Crystals that contain aluminium and their calculated mean nearest-neighbour distance, density and density of states near the Fermi level

Each of the 10 crystals that contain aluminium in the table was calculated with r2SCAN using VASP 6.6.1, and the columns give their mean nearest-neighbour distance, density and density of states near the Fermi level.

| crystal | structure | mean nearest-neighbour distance (Å) | density (g/cm³) | DOS within 0.2 eV of the Fermi level (states/eV per atom) |
|---|---|---|---|---|
| AlGa4Sb3N2 | R3m | 2.266 | 5.49 | 0.14 |
| Hf2NbAlN4 | I-4m2 | 2.104 | 10.35 | 0.22 |
| Al4CuRu | Cmmm | 2.573 | 5.44 | 0.29 |
| HfNbAlC | P-3m1 | 2.385 | 8.31 | 0.32 |
| AlP2 | P6/mmm | 2.512 | 3.20 | 0.37 |
| CaZrAl8 | C2/m | 2.727 | 2.97 | 0.42 |
| AlMo3 | Pm-3n | 2.548 | 8.62 | 0.43 |
| Ti2AlN | P6_3/mmc | 2.266 | 4.33 | 0.45 |
| HfAlWC | P-6m2 | 2.344 | 11.42 | 0.53 |
| NbCrAlC | P-6m2 | 2.225 | 5.96 | 0.60 |

The density of states near the Fermi level does not follow the density in any recognisable way here. The highest density of states near the Fermi level in the table belongs to NbCrAlC (0.60 states/eV per atom), the lowest to AlGa4Sb3N2 (0.14 states/eV per atom). If we separate the 3 crystals that contain nitrogen from the others, their mean density of states near the Fermi level is 0.27 states/eV per atom against 0.42 states/eV per atom.